Calculated density of states near the Fermi level and degree of spin polarisation near the Fermi level of crystals of space group I4/mmm

The table below lists the density of states near the Fermi level and degree of spin polarisation near the Fermi level of 11 crystals of space group I4/mmm, calculated with r2SCAN in the unnamed plane-wave code. The chemical formula fixes the mean atomic mass, so this quantity requires no calculation.

```
crystal   DOS within 0.2 eV of the Fermi level (states/eV per atom)  degree of spin polarisation (%)  mean atomic mass (u)
FeCo4Ni4                                                      0.966                             72.0                 58.48
Ni2Pt                                                         1.124                             69.0                104.16
Zn2Ni5Cu                                                      0.770                             56.8                 60.97
MnCo5Ni2                                                      0.561                             51.1                 58.37
MnCo5Pd2                                                      0.529                             49.6                 70.31
MnCo5Pt2                                                      0.535                             46.7                 92.47
VPd3                                                          0.797                             43.5                 92.55
CrIn2F4                                                       0.332                             37.8                 51.09
Zr2VN3                                                        0.324                             31.8                 45.90
Fe2PdPt5                                                      0.698                             30.9                149.19
CoAgSn                                                        0.412                             24.5                 95.17
```

Among these crystals, FeCo4Ni4 shows the highest degree of spin polarisation near the Fermi level (72.0 %), while CoAgSn shows the lowest (24.5 %). Crystals with a higher degree of spin polarisation near the Fermi level generally have a higher density of states near the Fermi level as well. Against this tendency, the density of states near the Fermi level of MnCo5Ni2 is lower than that of VPd3, 0.561 states/eV per atom as opposed to 0.797 states/eV per atom, even though MnCo5Ni2 has the higher degree of spin polarisation near the Fermi level of the two (51.1 % as opposed to 43.5 %). In the case of MnCo5Pd2 and Fe2PdPt5, too, the expected relation does not hold. The degree of spin polarisation near the Fermi level of MnCo5Pd2 is higher (49.6 % versus 30.9 % for Fe2PdPt5), but the density of states near the Fermi level of MnCo5Pd2 is lower (0.529 states/eV per atom versus 0.698 states/eV per atom). Along MnCo5Ni2 51.1 %, MnCo5Pd2 49.6 %, MnCo5Pt2 46.7 %, where a single element is exchanged for the one below it in the periodic table, every step brings a decrease in degree of spin polarisation near the Fermi level.